### Results for point defects in crystals that contain arsenic, defect formation energy and maximum atomic spin moment

With PBEsol in VASP, the defect formation energy and maximum atomic spin moment were calculated for 12 point defects in crystals that contain arsenic. The results are listed in the table.

```
crystal      crystal structure                                      defect  defect formation energy (eV)  max. spin moment of an atom (μB)
Al5As3P2                    Cm  As vacancy (site 1 of 3), cell of 29 atoms                         3.916                              0.04
Al2AsP                     R3m                As vacancy, cell of 27 atoms                         3.817                              0.11
Al3Ga4As7                  R3m  Al vacancy (site 1 of 3), cell of 41 atoms                         3.788                              0.13
Li6SbAsO8                   P2  Li vacancy (site 3 of 6), cell of 31 atoms                         5.062                              0.17
B6As                      R-3m                As vacancy, cell of 55 atoms                         5.770                              0.21
Al4As3P                  P-43m           As interstitial, cell of 65 atoms                         3.220                              0.27
B3SbAsP                   P3m1                As vacancy, cell of 23 atoms                         4.009                              0.31
CeAs                 rock salt            O interstitial, cell of 33 atoms                        -3.469                              0.49
SrMn2As2                 P-3m1                Mn vacancy, cell of 29 atoms                         0.627                              2.81
LiMnAs                  P4/nmm                Li vacancy, cell of 23 atoms                         1.342                              3.39
Zn3CrAs2Cl2               Cmm2                As vacancy, cell of 31 atoms                         1.596                              3.66
Eu2Ag2AsP                P-6m2          P-on-As antisite, cell of 24 atoms                        -0.083                              6.58
```

Of all entries, the defect formation energy of the As vacancy in B6As is highest (5.770 eV). That of the O interstitial in CeAs is lowest (-3.469 eV). The maximum atomic spin moment and the defect formation energy tend to move in opposite directions. A larger maximum atomic spin moment is mostly found with a lower defect formation energy. One exception is the As vacancy in B6As compared with the As vacancy in Al5As3P2: the As vacancy in B6As has the larger maximum atomic spin moment of the two (0.21 μB against 0.04 μB), yet its defect formation energy is higher (5.770 eV against 3.916 eV). The defect energies are for neutral defects, with atoms exchanged with the pure elements.